Reading a table of films with (110) faces that contain arsenic: surface energy, band gap and mean nearest-neighbour distance

Here 7 films with (110) faces that contain arsenic are set out with their surface energy, band gap and mean nearest-neighbour distance. None of these figures is measured: each was computed with LDA in CP2K 2026.2.

```
crystal        crystal structure    film  surface energy (J/m²)  band gap (eV)  mean nearest-neighbour distance (Å)
In2SbAs(110)               I-42d   8.9 Å                  0.567           0.78                               2.6547
Mn2As2O7(110)               C2/m  15.7 Å                  0.629           0.46                               1.7611
InAs(110)            zinc blende  10.8 Å                  0.644           0.60                               2.6059
CdGeAs2(110)               I-42d  16.8 Å                  0.690           0.56                               2.4508
Ga3AsN2(110)              Cmc2_1  10.3 Å                  1.049           1.20                               2.0017
ScAsO4(110)             I4_1/amd   4.8 Å                  1.056           3.30                               1.7628
BAs(110)             zinc blende   5.1 Å                  1.902           0.00                               2.0221
```

At one end of the range of band gaps stands ScAsO4(110), with 3.30 eV. At the other end is BAs(110), with 0.00 eV. In this table there is no clear relation between the surface energy and the band gap. Although Ga3AsN2(110) and ScAsO4(110) share practically the same surface energy (1.049 J/m², 1.056 J/m²), their band gaps of 1.20 eV and 3.30 eV are clearly apart.